# Results for crystals of space group Pn-3m: volume per atom, density and formation energy

Below are the calculated volume per atom, density and formation energy of 6 crystals of space group Pn-3m. The calculations used PBEsol as implemented in VASP 6.6.1.

| crystal | volume per atom (Å³) | density (g/cm³) | formation energy (eV/atom) |
|---|---|---|---|
| Mg3Bi2 | 30.88 | 5.279 | -0.1040 |
| Zn3As2 | 19.93 | 5.764 | 0.0669 |
| Pd2Si3Ge | 16.38 | 6.248 | -0.2596 |
| Cd3As2 | 25.48 | 6.348 | 0.1182 |
| Hg3P2 | 24.28 | 9.079 | 0.4165 |
| Hg3As2 | 26.62 | 9.377 | 0.3088 |

There is a general tendency for a higher formation energy to go with a higher density. A departure from this pattern is seen for Mg3Bi2 and Pd2Si3Ge. Their formation energies are -0.1040 eV/atom and -0.2596 eV/atom, so Mg3Bi2 has the higher formation energy, but the densities are 5.279 g/cm³ and 6.248 g/cm³, so the density of Mg3Bi2 is lower. Within the series Zn3As2 5.764 g/cm³, Cd3As2 6.348 g/cm³, Hg3As2 9.377 g/cm³, where one element is replaced by the next one down its group, the density increases every time.